This section reports formation energy, volume per atom and density of 9 crystals of space group R-3m that contain vanadium, computed with MACE-MPA-0 in MACE. Mean atomic masses follow from the formula of each crystal and are not results of the calculations.

```
crystal	mean atomic mass (u)	formation energy (eV/atom)	volume per atom (Å³)	density (g/cm³)
TaV	115.9	0.284	16.4	11.764
TaVSi2	72.0	-0.072	15.1	7.932
VW	117.4	-0.076	14.9	13.090
Ta2V2WC5	70.8	-0.377	10.2	11.542
Hf2V2WC5	70.3	-0.518	10.6	11.015
TaVC2	64.0	-0.526	10.1	10.481
ZrV4N5	36.5	-1.135	9.3	6.519
ZrVN2	42.5	-1.299	10.4	6.797
TiVN2	31.7	-1.411	9.0	5.870
```

A higher mean atomic mass mostly goes with a larger volume per atom in this set. The tendency does not hold for VW compared with TaV. With a higher mean atomic mass (117.4 u, against 115.9 u for TaV), VW has a smaller volume per atom, 14.9 Å³ against 16.4 Å³. The mean volume per atom is 9.6 Å³ over the 3 crystals that contain nitrogen and 12.9 Å³ over all other entries.